Films with (100) faces: surface energy and mean nearest-neighbour distance

For 14 films with (100) faces, the surface energy and mean nearest-neighbour distance were calculated with SevenNet-0 in SevenNet. The values are given below.

```
crystal,crystal structure,film,surface energy (J/m²),mean nearest-neighbour distance (Å)
BaSi(100),Cmcm,10.1 Å,0.4,2.87
Sr4As2O(100),I4/mmm,7.2 Å,0.5,2.76
Al5Ni(100),Cmmm,7.8 Å,0.4,2.57
W2MoSi6(100),Fmmm,6.8 Å,1.3,2.55
Al4CuRu(100),I422,12.0 Å,1.3,2.50
Al3CoRu2(100),Cmmm,6.2 Å,2.3,2.49
FeCo3(100),P2/m,8.4 Å,2.4,2.44
ZrNiRuSi2(100),I-4m2,5.8 Å,1.7,2.41
FeNiSiGe(100),P2_1,4.5 Å,0.8,2.35
TaMoN(100),P4/nmm,7.7 Å,2.5,2.12
SrHfO3(100),Pnma,11.6 Å,1.2,2.12
HfO2(100),P4_2/nmc,3.5 Å,0.9,2.01
MgCuO2(100),Pmn2_1,8.3 Å,0.9,1.92
AlGaO3(100),C2/m,11.8 Å,0.4,1.82
```

The mean nearest-neighbour distance of BaSi(100), 2.87 Å, is the largest mean nearest-neighbour distance in the table. At the other end stands AlGaO3(100) with 1.82 Å. The mean nearest-neighbour distance does not follow the surface energy in any clear way here.